Crystals that contain calcium: effective hole mass and minimum direct gap

For 6 crystals that contain calcium, the effective hole mass and minimum direct gap were calculated with rSCAN using Quantum ESPRESSO, and the results are collected in the table below. The calculations were performed on crystal structures that had first been relaxed with PBEsol. It should be kept in mind that the mean atomic mass follows from the formula and is therefore not an outcome of the calculations.

```
crystal,structure,hole mass (mₑ),mean atomic mass (u),minimum direct gap (eV)
SrCaPCl,P4/mmm,0.2,49,0.34
CaLiP,P-62m,0.4,26,1.74
Ba2CaWS6,I4/m,0.4,69,0.54
CaBe2N2,P-3m1,0.6,17,3.40
CaBr2,rutile,1.6,67,4.98
CaBrCl,P2/m,2.1,52,5.39
```

Among these crystals, the effective hole mass is largest for CaBrCl (2.1 mₑ) and smallest for SrCaPCl (0.2 mₑ). On the whole, the minimum direct gap is larger where the effective hole mass is larger.